The table lists the maximum gap near the Fermi level and distance to the site's neighbours of 7 point defects in crystals that contain arsenic, calculated with r2SCAN in VASP.

| crystal | crystal structure | defect | max. gap near the Fermi level (eV) | mean distance to neighbours (Å) |
|---|---|---|---|---|
| Ga3SbAs2 | P3m1 | S-doped, cell of 24 atoms | 0.29 | 2.50 |
| Ga6SbAs5 | R3 | 10% Si | 0.35 | 2.40 |
| Al2In3As4P | R3m | Se-doped, cell of 30 atoms | 0.57 | 2.60 |
| Al5GaAs6 | Cm | 10% Pb | 0.59 | 2.75 |
| Al4Ga2Sb3As3 | Cm | 16.7% Se | 0.75 | 2.58 |
| YAlAsP | Pmm2 | Te-doped, cell of 32 atoms | 0.91 | 2.88 |
| Al2AsP | P-4m2 | 12.5% Te | 1.60 | 2.69 |

- The distance to the site's neighbours is largest for Te-doped YAlAsP and smallest for Ga6SbAs5 with 10% Si, at 2.88 Å and 2.40 Å.
- The distance to the site's neighbours mostly rises with the maximum gap near the Fermi level: a larger maximum gap near the Fermi level tends to mean a larger distance to the site's neighbours.
- Exceptions exist. For Ga6SbAs5 with 10% Si, the maximum gap near the Fermi level is 0.35 eV and the distance to the site's neighbours 2.40 Å, for S-doped Ga3SbAs2 they are 0.29 eV and 2.50 Å, so the maximum gap near the Fermi level of Ga6SbAs5 with 10% Si is larger while its distance to the site's neighbours is smaller.
- The 3 crystals that contain antimony have a mean distance to the site's neighbours of 2.49 Å, the others one of 2.73 Å.